Crystals that contain copper: volume per atom and density

The table below lists the volume per atom and density of 9 crystals that contain copper, calculated with AM05 in SIESTA 5.4.2.

| crystal | volume per atom (Å³) | density (g/cm³) |
|---|---|---|
| CsCu2Br3 (Cmcm) | 29.31 | 4.7 |
| In2CuAgS4 (I-4) | 22.83 | 4.8 |
| Li2CuGe (F-43m) | 12.89 | 4.8 |
| InCuSeS (I2_12_12_1) | 23.02 | 5.2 |
| In2CuAgSe2S2 (P-4) | 24.61 | 5.3 |
| Cu2Se (antifluorite) | 16.08 | 7.1 |
| Cu5AuSn6 (P-3m1) | 19.16 | 8.9 |
| NiCu3 (Cmmm) | 10.99 | 9.4 |
| Cu3Pt (Cu3Au type) | 12.24 | 13.1 |

Taken as a whole, the table shows a tendency for the volume per atom to be smaller in crystals whose density is higher. Not every pair follows the pattern. For In2CuAgSe2S2 and Li2CuGe, the densities are 5.3 g/cm³ and 4.8 g/cm³, so In2CuAgSe2S2 has the higher density, yet the volumes per atom are 24.61 Å³ and 12.89 Å³, and the volume per atom of In2CuAgSe2S2 is the larger one. Even with more volume per atom, In2CuAgSe2S2 ends up denser than Li2CuGe, because its mean atomic mass of 77.89 u exceeds the 37.51 u of Li2CuGe. Since density is mean atomic mass over volume per atom, the heavier atoms decide the outcome. Averaged over the 3 crystals that contain indium, the volume per atom is 23.49 Å³, compared with 16.78 Å³ for the rest. At 29.31 Å³, the volume per atom of CsCu2Br3 is the largest listed here. The smallest value, 10.99 Å³, is that of NiCu3.